The table collects the calculated densities of states near the Fermi level of 14 crystals of two elements, obtained with PBE as implemented in GPAW. The calculations were carried out on structures that had already been relaxed with LDA. The mean atomic mass listed in the table is obtained from the formula alone, not from the calculations.

```
crystal  structure  DOS within 0.2 eV of the Fermi level (states/eV per atom)  mean atomic mass (u)
HfC      rock salt                                                      0.140                 95.25
TiSi          Pnma                                                      0.287                 37.98
HfSi2         Fddd                                                      0.292                 78.22
BeAl     CsCl type                                                      0.304                 18.00
Si2Sn     I4_1/amd                                                      0.326                 58.29
BiSb      wurtzite                                                      0.337                165.37
TiSi2         Fddd                                                      0.354                 34.68
NbC      rock salt                                                      0.356                 52.46
TiB           Pnma                                                      0.489                 29.34
VP       NiAs type                                                      0.594                 40.96
NbP      rock salt                                                      0.701                 61.94
Co2C          Pnnm                                                      0.824                 43.29
Fe7Co        Im-3m                                                      0.862                 56.23
La3Sc     P6_3/mmc                                                      1.422                115.42
```

The mean atomic mass and the density of states near the Fermi level do not appear to be related in any systematic way here. The highest density of states near the Fermi level in the table is found for La3Sc (1.422 states/eV per atom), and the lowest density of states near the Fermi level for HfC (0.140 states/eV per atom).